# Calculated mean nearest-neighbour distance and surface energy for films with (110) faces

Table of mean nearest-neighbour distance and surface energy, calculated with PET-OMat-S in UPET, covering 7 films with (110) faces.

| crystal | crystal structure | film | mean nearest-neighbour distance (Å) | surface energy (J/m²) |
|---|---|---|---|---|
| FeCo(110) | CsCl type | 10.1 Å | 2.4230 | 2.311 |
| Fe2Ni(110) | I4/mmm | 8.6 Å | 2.4645 | 2.482 |
| CoNiPt(110) | I4mm | 9.3 Å | 2.4674 | 2.176 |
| MnGa(110) | P4/mmm | 15.3 Å | 2.6274 | 1.295 |
| Ti2AlMo(110) | Heusler | 8.9 Å | 2.6684 | 1.989 |
| NaCl(110) | rock salt | 10.0 Å | 2.7685 | 0.319 |
| SnSe(110) | rock salt | 6.4 Å | 2.9433 | 0.457 |

Range of mean nearest-neighbour distance: from 2.4230 Å for FeCo(110) up to 2.9433 Å for SnSe(110). On the whole, crystals with a higher surface energy have a smaller mean nearest-neighbour distance, though not without exception. The trend fails for Fe2Ni(110) and FeCo(110). Although the surface energy of Fe2Ni(110) is higher (2.482 J/m², against 2.311 J/m²), its mean nearest-neighbour distance is larger, at 2.4645 Å against 2.4230 Å.